Below are 10 films with (100) faces that contain oxygen with their electron affinity and mean nearest-neighbour distance. We computed them with PBE, using Quantum ESPRESSO.

```
crystal,crystal structure,film,electron affinity (eV),mean nearest-neighbour distance (Å)
TiO2(100),C2/m,17.6 Å,4.680,1.851
TiGeO4(100),P-42_1m,6.8 Å,5.646,1.859
GeO2(100),rutile,11.2 Å,6.451,1.875
ZrO2(100),Pca2_1,10.6 Å,3.310,2.024
MgPbO2(100),P4/nmm,8.0 Å,4.003,2.071
Mg5ZnO6(100),C2/m,4.5 Å,3.357,2.084
SrHfO3(100),I4/mcm,11.6 Å,2.185,2.134
BaSrHf2O6(100),I-42m,8.8 Å,2.283,2.142
Bi2SeO2(100),I4/mmm,7.9 Å,3.433,2.323
YClO(100),P4/nmm,5.9 Å,3.206,2.349
```

In electron affinity, SrHfO3(100) sits at the bottom with 2.185 eV. GeO2(100) sits at the top with 6.451 eV. Where the electron affinity is larger, the mean nearest-neighbour distance is usually smaller. GeO2(100) is an exception. Its electron affinity is larger than that of TiO2(100) (6.451 eV against 4.680 eV), but its mean nearest-neighbour distance is larger (1.875 Å against 1.851 Å).